# Mean nearest-neighbour distance, formation energy and density of crystals that contain aluminium

In the following table, 15 crystals that contain aluminium are compared by their mean nearest-neighbour distance, formation energy and density. These values come from calculations with RPBE in SIESTA. The mean atomic mass does not come from the calculations, since it is fixed by the chemical formula.

| crystal | structure | mean nearest-neighbour distance (Å) | formation energy (eV/atom) | mean atomic mass (u) | density (g/cm³) |
|---|---|---|---|---|---|
| VAlCu4O8 | P2/m | 1.934 | -1.1902 | 32.9 | 5.153 |
| TiTaAl9Mo | Fmm2 | 2.704 | -0.3503 | 47.3 | 4.986 |
| Al2PN | R3m | 2.053 | -0.6528 | 24.7 | 2.636 |
| TiTaAl6 | Cmmm | 2.725 | -0.3647 | 48.8 | 5.047 |
| Al3Mo | I4/mmm | 2.698 | -0.2591 | 44.2 | 4.803 |
| TaAl2 | P6/mmm | 2.675 | -0.1354 | 78.3 | 7.860 |
| NbAl2 | P6/mmm | 2.681 | -0.2327 | 49.0 | 4.882 |
| InAlSb2 | Pmm2 | 2.986 | 0.0896 | 96.3 | 5.886 |
| AlGa5Sb5P | Cm | 2.632 | -0.1963 | 84.6 | 4.716 |
| NbAlRu2 | Heusler | 2.695 | -0.6769 | 80.5 | 8.877 |
| La2AlBiO6 | P-6m2 | 2.190 | -2.5522 | 61.0 | 6.055 |
| TiAl2 | P-3m1 | 2.860 | -0.1561 | 33.9 | 3.326 |
| Al2SbP | P3m1 | 2.491 | -0.3271 | 51.7 | 3.314 |
| ScAlN2 | I4_1/amd | 2.062 | -1.4776 | 25.0 | 4.028 |
| Al5AgSe8 | F-43m | 2.535 | -0.7693 | 62.5 | 4.461 |

Among these crystals, the mean nearest-neighbour distance is largest for InAlSb2 (2.986 Å) and smallest for VAlCu4O8 (1.934 Å). There is a general tendency for the formation energy and the mean nearest-neighbour distance to rise together, so a higher formation energy usually comes with a larger mean nearest-neighbour distance. TaAl2 and TiTaAl6 go against this tendency. TaAl2 has the higher formation energy of the two (-0.1354 eV/atom against -0.3647 eV/atom), but its mean nearest-neighbour distance (2.675 Å) is smaller than that of TiTaAl6 (2.725 Å).

In general, RPBE slightly overestimates volumes, which means the densities it gives are slightly too low. These results do not show whether each crystal can be produced in practice, and some of the structures exist only on paper.